# Computed effective hole mass and minimum direct gap of single layers that contain sulfur

Below are the effective hole mass and minimum direct gap of 7 single layers that contain sulfur. These were computed, not measured. We used LDA as run in VASP. We did not relax the structures here. That had been done earlier with PBE+D3(BJ).

```
crystal   hole mass (mₑ)  minimum direct gap (eV)
GaS                2.366                      2.5
WMoSe3S            0.554                      1.5
W3Se2S4            0.456                      1.9
W2SeS3             0.442                      1.8
As4Se3S3           0.402                      0.9
ZrSnSe3S           0.276                      0.9
GaInSeS            0.273                      1.2
```

We saw a tendency in the table. Where the effective hole mass was larger, the minimum direct gap was mostly larger too. Compare As4Se3S3 with GaInSeS. The effective hole mass of As4Se3S3 was 0.402 mₑ, that of GaInSeS was 0.273 mₑ. The minimum direct gap came to 0.9 eV and 1.2 eV. So the minimum direct gap of As4Se3S3 was smaller, against the tendency.